For 12 crystals of space group P3m1, the elastic constant C11 and longitudinal speed of sound were computed with PET-OMat-S in UPET 0.3.1. The table shows them. Unlike the other columns, the mean atomic mass follows directly from the formula.

| crystal | C11 (GPa) | mean atomic mass (u) | longitudinal speed of sound (km/s) |
|---|---|---|---|
| Cs3SbAsBr9 | 14.60 | 93.9 | 2.0 |
| Li18Si3Sn5 | 61.46 | 30.9 | 4.6 |
| AlGa2SbP2 | 114.38 | 58.4 | 5.2 |
| InCoAgPd | 119.52 | 97.0 | 3.8 |
| Ti2Al9Ni2Cu2 | 171.30 | 38.9 | 6.5 |
| TiCo6Si3Pb3 | 177.32 | 85.2 | 4.5 |
| AlBAsN | 303.34 | 31.7 | 8.0 |
| CoNiPd | 314.24 | 74.7 | 5.4 |
| SiSnC2 | 317.19 | 42.7 | 7.7 |
| Ni2RhRu | 377.48 | 80.3 | 5.8 |
| TiVCrN3 | 422.10 | 32.1 | 8.5 |
| Hf5NbCN5 | 438.66 | 89.0 | 6.0 |

Crystals with a higher elastic constant C11 mostly have a higher longitudinal speed of sound as well, though not without exceptions. Not every pair follows the tendency. CoNiPd has a higher elastic constant C11 than Ti2Al9Ni2Cu2 (314.24 GPa against 171.30 GPa), yet its longitudinal speed of sound of 5.4 km/s is lower than the 6.5 km/s of Ti2Al9Ni2Cu2. Ni2RhRu is another exception. Its elastic constant C11 is higher than that of AlBAsN (377.48 GPa against 303.34 GPa), yet its longitudinal speed of sound is lower (5.8 km/s against 8.0 km/s). Of the crystals in the table, Hf5NbCN5 has the highest elastic constant C11, 438.66 GPa, and Cs3SbAsBr9 the lowest elastic constant C11, 14.60 GPa. For the 3 crystals that contain nitrogen, the elastic constant C11 averages 388.03 GPa. The remaining crystals average 185.28 GPa.